With LDA in SIESTA, the density of states near the Fermi level, lattice parameter a and density were calculated for 6 crystals of space group P6_3/mmc that contain arsenic. The results are listed in the table. The mean atomic mass is not a result of the calculations. It follows from the formula.

| crystal | DOS within 0.2 eV of the Fermi level (states/eV per atom) | a (Å) | mean atomic mass (u) | density (g/cm³) |
|---|---|---|---|---|
| SrRhAs | 0.9 | 4.1639 | 88 | 6.684 |
| TaAs | 0.5 | 4.3523 | 128 | 10.167 |
| SrPdAs | 0.8 | 4.2409 | 90 | 6.611 |
| SrPtAs | 0.7 | 4.2404 | 119 | 8.759 |
| ZrAs | 0.3 | 3.7745 | 83 | 7.004 |
| SrIrAs | 0.8 | 4.1652 | 118 | 8.877 |

The density ranges from 6.611 g/cm³ for SrPdAs to 10.167 g/cm³ for TaAs. The density and the mean atomic mass tend to rise together. A higher density is mostly found with a higher mean atomic mass. One exception is ZrAs compared with SrPdAs: ZrAs has the higher density of the two (7.004 g/cm³ against 6.611 g/cm³), yet its mean atomic mass is lower (83 u against 90 u). The lower density of SrPdAs is explained by volume per atom alone. Each atom of SrPdAs takes up 22.52 Å³, while each atom of ZrAs takes up 19.70 Å³. This outweighs the higher atomic mass of SrPdAs, since density is mean atomic mass over volume per atom.

With LDA, volumes usually come out slightly smaller than measured, and densities slightly too high.